### Distance to the site's neighbours and change in volume per atom across a set of phosphorus-doped crystals

The table lists distance to the site's neighbours and change in volume per atom for 10 phosphorus-doped crystals. All values were calculated with PET-OMat-S in UPET 0.3.1.

```
crystal   crystal structure                                                            defect  mean distance to neighbours (Å)  change in volume (%)
GeO2               P4_2/mnm  P-doped, −2% biaxial strain in the (001) plane, cell of 24 atoms                            2.224                 5.507
FeCo3S8                 R-3                                         P-doped, cell of 24 atoms                            2.247                −0.880
ZnS                  P6_3mc                                         P-doped, cell of 32 atoms                            2.297                 0.540
CoSbS                 P2_13                                         P-doped, cell of 24 atoms                            2.365                −0.126
InN             zinc blende                                         P-doped, cell of 32 atoms                            2.466                 3.247
HfAg4S4               I-42m                                         P-doped, cell of 36 atoms                            2.470                −0.145
MgCd2Se3               P3m1                                         P-doped, cell of 24 atoms                            2.512                −0.683
ZrO2               I4_1/amd                                         P-doped, cell of 30 atoms                            2.519                 2.807
Zn2Sn3O8             P6_3mc                                         P-doped, cell of 26 atoms                            2.519                 2.485
Y2O3                   C2/m                                         P-doped, cell of 30 atoms                            2.712                 3.759
```

Of all crystals in the table, P-doped GeO2 has the largest change in volume per atom, with 5.507 %. P-doped FeCo3S8 has the smallest, with −0.880 %. In this table, the change in volume per atom and the distance to the site's neighbours show no clear relation. Averaged over the 4 crystals that contain oxygen, the change in volume per atom is 3.639 %. Averaged over the others, it is 0.325 %.